Each row of the table corresponds to one of 14 sheets that contain platinum and gives its band gap and mean nearest-neighbour distance. The values were calculated with PBE using the unnamed code.

| crystal | band gap (eV) | mean nearest-neighbour distance (Å) |
|---|---|---|
| PtS2 | 1.8 | 2.402 |
| TiPtTeS3 | 0.0 | 2.416 |
| TaPtS4 | 0.0 | 2.438 |
| TiPtTeSeS2 | 0.0 | 2.441 |
| Ti2PtSe3S3 | 0.1 | 2.461 |
| Ta3PtS8 | 0.0 | 2.467 |
| Pt2Sn2Se5S3 | 1.4 | 2.515 |
| TiPtTeSe3 | 0.0 | 2.522 |
| Pt2SnPbSe5S3 | 0.6 | 2.523 |
| Zr2PtSe3S3 | 0.7 | 2.526 |
| Hf4PtSe2S8 | 1.0 | 2.527 |
| PtSe2 | 1.4 | 2.529 |
| Pt2Pb2Se5S3 | 0.6 | 2.542 |
| HfPtTe2S2 | 0.0 | 2.569 |

Of all entries, HfPtTe2S2 has the largest mean nearest-neighbour distance, at 2.569 Å, while PtS2 has the smallest mean nearest-neighbour distance, at 2.402 Å. No clear trend connects the band gap with the mean nearest-neighbour distance here.